# Table of band gaps for crystals of space group R-3c

We look at 10 crystals of space group R-3c. The table gives their band gaps. The values were calculated in FLEUR with PBE. Note the mean atomic mass column. It is taken from the formula, not from the calculations.

```
crystal   mean atomic mass (u)  band gap (eV)
AlF3                     20.99            7.6
ScF3                     25.49            6.2
Sc2O3                    27.58            4.2
InF3                     42.95            4.0
GdAlO3                   46.45            3.0
Al5Ru                    39.33            0.0
Al5Mo                    38.48            0.0
LaAl7Au3                 83.52            0.0
TaAl5                    52.64            0.0
Al5Cu                    33.08            0.0
```

3 crystals in the table contain fluorine. Their mean band gap is 5.9 eV. The other crystals have a mean band gap of 1.0 eV. The mean atomic mass and the band gap mostly move in opposite ways. A crystal with a higher mean atomic mass usually has a smaller band gap. Compare InF3 and Al5Cu. The mean atomic mass is higher for InF3, 42.95 u against 33.08 u. Still, the band gap of InF3 is larger, 4.0 eV against 0.0 eV. Another exception is GdAlO3 compared with Al5Mo. Its mean atomic mass is higher: 46.45 u, while Al5Mo has 38.48 u. Still, its band gap of 3.0 eV is larger than the 0.0 eV of Al5Mo.